Below are change in volume per atom, substitution energy and distance to the site's neighbours for 6 point defects in crystals that contain selenium, as obtained from calculations with SOGGA in VASP 6.6.1.

| crystal | crystal structure | defect | change in volume (%) | substitution energy (eV) | mean distance to neighbours (Å) |
|---|---|---|---|---|---|
| MgCr5Se8 | F-43m | Mo-doped, cell of 28 atoms | 0.92 | 1.6 | 2.4489 |
| In2CuAsSe2 | I-4m2 | Sb-doped, cell of 30 atoms | 1.33 | 1.4 | 2.6414 |
| Zn3Cd2Se4S | R3m | In-doped, cell of 40 atoms | 0.94 | 1.0 | 2.5786 |
| Bi2SeO2 | I4/mmm | Ta-doped, cell of 25 atoms | 2.94 | -1.4 | 1.9440 |
| InCuSe2 | I-42d | Ca-doped, cell of 32 atoms | 4.19 | -1.6 | 2.7759 |
| Cu2ZnSnSe4 | I-4 | Lu-doped, cell of 32 atoms | 0.28 | -2.1 | 2.6484 |

Within this set, distance to the site's neighbours does not follow change in volume per atom in any clear way. Of all entries, Ca-doped InCuSe2 shows the largest change in volume per atom (4.19 %) and Lu-doped Cu2ZnSnSe4 the smallest (0.28 %). The energies below are for neutral defects and assume that atoms are exchanged with the pure elements.